# Transverse speed of sound, electronic permittivity and elastic constant C44 for crystals of three elements

For 6 crystals of three elements, I calculated the transverse speed of sound, electronic permittivity and elastic constant C44 with r2SCAN, using the unnamed code. The values are collected below.

```
crystal                transverse speed of sound (km/s)  electronic relative permittivity  C44 (GPa)
ZnGa2O4 (spinel)                                  3.761                             3.845        119
GaAlN2 (P4/mmm)                                   5.742                             5.904        277
Si2PbN4 (I-42d)                                   3.700                             6.628        133
ZrZnN2 (P3m1)                                     3.776                             7.944         56
Al5Sb4As (I-4)                                    2.894                             9.925         44
HfPtSi (half-Heusler)                             2.473                            14.034         88
```

Crystals with a higher elastic constant C44 tend to have a lower electronic permittivity, although the trend is not strict. This does not hold for GaAlN2 and ZnGa2O4. Although the elastic constant C44 of GaAlN2 is higher (277 GPa compared with 119 GPa), its electronic permittivity is higher (5.904 compared with 3.845). Of the crystals listed, GaAlN2 has the highest elastic constant C44, at 277 GPa, while Al5Sb4As has the lowest, at 44 GPa. A mean elastic constant C44 of 155 GPa is found for the 3 crystals that contain nitrogen, compared with 84 GPa for the remainder.